Using VASP 6.6.1 with PBE+D3(BJ), we obtained the defect formation energy, maximum shift of a host atom and gap between filled and empty levels of 12 point defects in crystals that contain selenium, listed in the table below.

| crystal | crystal structure | defect | defect formation energy (eV) | max. shift of a host atom (Å) | gap between filled and empty levels (eV) |
|---|---|---|---|---|---|
| WMo3Te2Se6 | P3m1 | W-on-Mo antisite (site 1 of 3), cell of 36 atoms | 0.5 | 0.01 | 0.435 |
| W3MoSe5S3 | P3m1 | S-on-Se antisite (site 2 of 5), cell of 36 atoms | -0.6 | 0.03 | 0.587 |
| SnSe2 | CdI2 type | Se-on-Sn antisite, cell of 27 atoms | 2.1 | 0.04 | 0.451 |
| WSeS | P3m1 | Se-on-S antisite (site 3 of 4), cell of 36 atoms | 0.5 | 0.05 | 0.664 |
| WMoTe2Se2 | P3m1 | Li interstitial, cell of 25 atoms | -0.2 | 0.09 | 0.000 |
| GaInSe2 | P-6m2 | In-on-Ga antisite, cell of 32 atoms | 0.2 | 0.15 | 0.423 |
| BiSb3Te5Se | Cm | Te-on-Sb antisite (site 2 of 3), cell of 30 atoms | 0.9 | 0.16 | 0.000 |
| ZrSnSe2S2 | Pm | Li interstitial, cell of 25 atoms | -2.5 | 0.30 | 0.000 |
| ScSb3Te4Se2 | Pm | Sb vacancy (site 2 of 3), cell of 29 atoms | 1.8 | 0.55 | 0.000 |
| BiSbTe2Se | Cm | Se vacancy (3-fold site), cell of 29 atoms | 1.8 | 0.56 | 0.193 |
| Mo2SeS3 | P3m1 | O interstitial, cell of 25 atoms | 1.5 | 1.51 | 0.381 |
| SbSeBr | Pnma | Sb vacancy, cell of 23 atoms | 2.4 | 1.94 | 0.000 |

Averaged over the 4 crystals that contain antimony, the gap between filled and empty levels is 0.048 eV. The remaining crystals average 0.368 eV. As the maximum shift of a host atom grows, the gap between filled and empty levels tends to fall, though not in every case. Compare the O interstitial in Mo2SeS3 and the Li interstitial in WMoTe2Se2: the maximum shift of a host atom is 1.51 Å for the O interstitial in Mo2SeS3 and 0.09 Å for the Li interstitial in WMoTe2Se2, while the gap between filled and empty levels is 0.381 eV and 0.000 eV. Against the tendency, the gap between filled and empty levels of the O interstitial in Mo2SeS3 is larger. Energies below refer to neutral defects, with atoms added or removed by exchange with the pure elements.